# Computed work function and surface energy for films that contain tellurium

For 18 films that contain tellurium, the table gives the work function and surface energy, all calculated in SIESTA 5.4.2 at the PBE level.

```
crystal,crystal structure,film,work function (eV),surface energy (J/m²)
Zr3Te2S(10-10),R32,9.2 Å,3.4,1.036
CrTe(001),rock salt,8.6 Å,3.8,0.365
Sb2Te2Se(010),Pm,6.3 Å,4.3,0.414
InTe(110),rock salt,15.6 Å,4.3,0.326
InMo3Te3(0001),P6_3/m,4.6 Å,4.3,0.827
ZrTe(100),Pnma,11.1 Å,4.3,1.315
InCuTe2(010),C2/m,6.2 Å,4.4,0.389
InPbTe2(11-20),R-3m,6.8 Å,4.5,0.301
NiPdTeSe(11-20),P3m1,4.0 Å,4.6,0.374
PdTe2(001),Pa-3,13.4 Å,4.6,0.282
Au2Ge2Te5(11-20),P-3m1,8.4 Å,4.6,0.324
Ti3Te4(001),C2/m,12.4 Å,4.6,0.918
Pt3Te4Se2(010),Cm,7.9 Å,4.7,0.796
CoNiTe4(10-10),P-3m1,6.6 Å,4.8,0.534
PtTe2(10-10),CdI2 type,10.5 Å,4.8,0.538
PtTeS(11-20),P3m1,9.6 Å,5.0,0.818
PtTeSe(11-20),P3m1,5.9 Å,5.2,0.725
Ga2Te5(100),I4/m,3.9 Å,5.4,0.306
```

The largest work function in the table belongs to Ga2Te5(100), at 5.4 eV, and the smallest work function belongs to Zr3Te2S(10-10), at 3.4 eV. For this set, the work function and the surface energy look largely unrelated. On average, the work function is 4.9 eV for the 4 crystals that contain platinum and 4.4 eV for the rest.